Computed values for crystals of three elements: band gaps

Calculations with r2SCAN0 in VASP give the band gaps of the 11 crystals of three elements listed in the table below. The crystal structures had been relaxed beforehand with another method, PBEsol. The mean atomic mass in the table is not a result of the calculations. It follows directly from the formula.

| crystal | structure | band gap (eV) | mean atomic mass (u) |
|---|---|---|---|
| ScInN2 | R3m | 3.26 | 46.9 |
| ZrGe3O8 | C222 | 5.54 | 36.4 |
| ScNbO4 | Pmn2_1 | 5.00 | 33.6 |
| HfTiO4 | P4/nbm | 5.84 | 48.4 |
| Si5GeN8 | Pm | 6.74 | 23.2 |
| Zr2GeO6 | C2 | 7.03 | 39.0 |
| YScN2 | P4/mmm | 1.93 | 40.5 |
| Y3TaO7 | Cmcm | 6.13 | 50.9 |
| TiSiC2 | R3m | 2.96 | 25.0 |
| CdHg4Te5 | R3m | 0.97 | 155.3 |
| SrHfO3 | cubic perovskite | 6.45 | 62.8 |

Of all the crystals in the table, Zr2GeO6 has the largest band gap, 7.03 eV, and CdHg4Te5 the smallest, 0.97 eV. The band gap and the mean atomic mass do not appear to be related in any clear way for these crystals. The 6 crystals that contain oxygen have a mean band gap of 6.00 eV, the others one of 3.17 eV.